**On the band gaps of crystals that contain bromine**

What follows is a table of 15 crystals that contain bromine together with their band gaps. The values are not measured but calculated, using LDA as implemented in Quantum ESPRESSO. All structures had first been relaxed with PBEsol, and the present calculations were carried out on these relaxed structures. Unlike the other columns, the mean atomic mass requires no calculation of this kind, since it is fixed by the formula alone.

```
crystal                 mean atomic mass (u)  band gap (eV)
Li5BrCl4 (Immm)                        25.64            5.4
Mg2PBr (P-6m2)                         39.87            0.6
NaBr (rock salt)                       51.45            3.9
VMnAs2Br2 (Pm)                         69.26            0.0
CuBr (P6_3/mmc)                        71.72            0.4
Cs2NaLaBr2Cl4 (P4/mmm)                 72.93            3.1
NiBr3 (R-3c)                           74.60            0.0
BaBrF (P4/nmm)                         78.74            4.6
FeNiSbBr (P3m1)                        79.05            0.0
Sr2AsBr (R-3m)                         82.52            1.2
CuAgBr2 (R3m)                          82.81            0.2
Cs3BrCl2 (P-6m2)                       91.59            4.2
La2I3Br3 (P-6)                        112.28            2.6
Cs3I2Br (P4/mmm)                      122.07            3.6
CsPbIBr2 (P4/mmm)                     125.36            1.2
```

As far as this set of crystals is concerned, the band gap gives no clear indication of the mean atomic mass. Averaged over the 3 crystals that contain chlorine, the band gap comes to 4.2 eV, compared with 1.5 eV for the remainder.